This entry collects 17 crystals that contain aluminium. For each one, the effective hole mass, volume per atom and formation energy were calculated with PBE, and the runs were done in VASP 6.6.1. As a rule, PBE overestimates volumes slightly. The densities are therefore slightly lower than measured ones.

| crystal | structure | hole mass (mₑ) | volume per atom (Å³) | formation energy (eV/atom) |
|---|---|---|---|---|
| AlGa2B3P6 | Cm | 0.29 | 16.1 | -0.174 |
| Al3Ga3As5N | Pmm2 | 0.14 | 21.3 | -0.290 |
| AlGa3In3P7 | R3m | 0.19 | 23.2 | -0.337 |
| Al2CdTe4 | spinel | 0.42 | 30.1 | -0.390 |
| Al2GaIn3N6 | P31m | 0.32 | 13.5 | -0.395 |
| Al12SbAs8P3 | Cm | 0.26 | 23.3 | -0.481 |
| AlGaIn6S8 | Amm2 | 0.65 | 27.3 | -0.567 |
| Al3InN4 | P-6m2 | 0.55 | 11.6 | -0.750 |
| Y2Al2BN5 | R3m | 5.05 | 12.7 | -0.823 |
| Sc2Al2GaInN6 | Amm2 | 0.61 | 10.6 | -0.855 |
| ScAl2BN4 | P3m1 | 1.02 | 10.5 | -1.043 |
| Al5GaN6 | R32 | 0.50 | 10.2 | -1.102 |
| YSc2AlN4 | P2 | 0.86 | 11.9 | -1.536 |
| AlBiO3 | I4/mcm | 1.48 | 11.0 | -2.051 |
| LaAl2FeO6 | R32 | 1.27 | 10.4 | -2.564 |
| NbAlO4 | P2_1/c | 1.57 | 9.6 | -2.597 |
| YTaNbAlO8 | P2 | 1.89 | 11.8 | -2.998 |

Of all entries, Y2Al2BN5 has the largest effective hole mass (5.05 mₑ) and Al3Ga3As5N has the smallest effective hole mass (0.14 mₑ). By and large, the formation energy and the effective hole mass move in opposite directions here: where the formation energy is higher, the effective hole mass is usually smaller. Compare Y2Al2BN5 with YSc2AlN4. The formation energy is -0.823 eV/atom for Y2Al2BN5 and -1.536 eV/atom for YSc2AlN4, so Y2Al2BN5 has the higher formation energy. Even so, its effective hole mass is larger: 5.05 mₑ against 0.86 mₑ. There is also an exception in AlGaIn6S8 relative to Al5GaN6. Its formation energy of -0.567 eV/atom is higher than the -1.102 eV/atom of Al5GaN6, but its effective hole mass of 0.65 mₑ is larger than Al5GaN6's 0.50 mₑ. Among these crystals, 3 contain yttrium. Their mean effective hole mass is 2.60 mₑ, while the rest have a mean effective hole mass of 0.66 mₑ.